Calculated volume per atom and density, crystals that contain bismuth

The table below lists the volume per atom and density of 13 crystals that contain bismuth, all calculated with PBEsol in ABINIT 10.8.3.

```
crystal                volume per atom (Å³)  density (g/cm³)
LuAl2BiO6 (Fm-3m)                     10.26             8.64
TlBiTe2 (R-3m)                        33.78             8.22
GaBiN2 (P3m1)                         15.73             8.09
Ba2TaBiO6 (P4/mmm)                    15.65             8.07
MgCuBi (half-Heusler)                 21.23             7.74
CuBiNF (P3m1)                         16.66             7.61
Ga2InBi3 (P3m1)                       33.86             7.20
BaSrNbBiO6 (I-4)                      15.03             6.88
CaTaBiO6 (F-43m)                      14.35             6.76
Sr2CaBi2 (P-3m1)                      37.41             5.62
V2CuBiO7 (C2)                         13.28             5.53
SrCa2BiN (P4/mmm)                     24.42             5.31
Ca3BiN (Pm-3m)                        22.72             5.02
```

In this table, knowing the density of a crystal said little about its volume per atom. The density follows from the mean atomic mass and the volume per atom: divide the first, in u, by the second, in Å³, and multiply by 1.6605 to obtain g/cm³. Similar density did not mean similar volume per atom here. For TlBiTe2 and GaBiN2 the density was 8.22 g/cm³ and 8.09 g/cm³, while the volume per atom was 33.78 Å³ and 15.73 Å³. The highest density in the table was found for LuAl2BiO6, at 8.64 g/cm³. The lowest density was that of Ca3BiN, at 5.02 g/cm³.